For 8 crystals that contain niobium we calculated the volume per atom, longitudinal speed of sound and bulk modulus with PBEsol, using the unnamed code. The results are collected in the table below.

```
crystal    structure  volume per atom (Å³)  longitudinal speed of sound (km/s)  bulk modulus (GPa)
TaNbN2          Pbcm                  10.4                                7.33               352.1
RbK2Nb3O9       P3m1                  13.0                                5.96               122.0
NbAs          I4_1md                  17.1                                6.06               176.8
Ta2NbN3         Amm2                  10.6                                7.28               354.9
Nb2V2CN3        P3m1                   9.7                                9.12               324.5
Nb2Mn2O7        C2/m                  13.8                                5.32               104.9
NbN        rock salt                  10.5                                7.82               335.4
NbPt2Mo5       P-4m2                  15.5                                5.59               275.5
```

Sorting by volume per atom and by longitudinal speed of sound gives broadly opposite orders, since crystals with a larger volume per atom tend to have a lower longitudinal speed of sound. When NbAs and Nb2Mn2O7 are compared, the tendency is reversed: NbAs has the larger volume per atom, 17.1 Å³ against 13.8 Å³, yet its longitudinal speed of sound is higher, 6.06 km/s against 5.32 km/s. Group the rows into the 4 crystals that contain nitrogen and the rest. The first group has a mean longitudinal speed of sound of 7.89 km/s, the second a mean of 5.73 km/s.